Results for films that contain fluorine, surface energy and minimum direct gap

For 9 films that contain fluorine, the surface energy and minimum direct gap were computed with PBE in FLEUR MaX-R8.1. The table shows them.

```
crystal       crystal structure    film  surface energy (J/m²)  minimum direct gap (eV)
BaF2(111)              fluorite   7.2 Å                  0.273                    6.191
NaF(001)              rock salt  11.7 Å                  0.266                    5.738
SrF2(311)              fluorite  10.6 Å                  0.803                    5.411
KF(001)               rock salt  13.6 Å                  0.178                    5.397
RbF(001)              rock salt  11.5 Å                  0.146                    5.054
CsKF2(110)               P4/mmm   8.8 Å                  0.085                    4.581
MgZnF4(100)                Cmmm  16.8 Å                  0.449                    4.440
CdF2(111)              fluorite  15.9 Å                  0.325                    3.302
BaCdSbF(100)             P4/nmm   9.3 Å                  0.453                    0.830
```

BaF2(111) has the largest minimum direct gap in the table (6.191 eV). The smallest minimum direct gap belongs to BaCdSbF(100) (0.830 eV). In this table the surface energy and the minimum direct gap show no clear relation. The surface energy of MgZnF4(100) is 0.449 J/m², that of BaCdSbF(100) 0.453 J/m², almost equal. Their minimum direct gaps differ clearly, 4.440 eV against 0.830 eV.